Using VASP with PBE, we computed the lattice parameter b and lattice parameter a of 6 crystals of space group Cmm2 that contain nickel. The results are listed in the table. The mean atomic mass followed from the formula and was therefore not one of the calculated results.

<table>
<tr><th>crystal</th><th>b (Å)</th><th>a (Å)</th><th>mean atomic mass (u)</th></tr>
<tr><td>MnFe2Co8Ni</td><td>10.63</td><td>3.54</td><td>58</td></tr>
<tr><td>SrCaZn5Ni5</td><td>9.07</td><td>5.32</td><td>62</td></tr>
<tr><td>Ni3Rh5</td><td>7.44</td><td>5.32</td><td>86</td></tr>
<tr><td>Ni3Pd5</td><td>7.50</td><td>5.43</td><td>89</td></tr>
<tr><td>PrTl6Ni2Cu4</td><td>9.64</td><td>5.60</td><td>134</td></tr>
<tr><td>Ni3Pt5</td><td>7.62</td><td>5.45</td><td>144</td></tr>
</table>

When the crystals were compared, those with a larger lattice parameter a mostly also had a higher mean atomic mass. PrTl6Ni2Cu4 and Ni3Pt5 went against this. With 5.60 Å, PrTl6Ni2Cu4 had a larger lattice parameter a than Ni3Pt5, which had 5.45 Å. Even so, the mean atomic mass of PrTl6Ni2Cu4, 134 u, was lower than that of Ni3Pt5, 144 u. PrTl6Ni2Cu4 had the largest lattice parameter a of all the crystals, 5.60 Å, whereas the lattice parameter a of MnFe2Co8Ni was the smallest, 3.54 Å.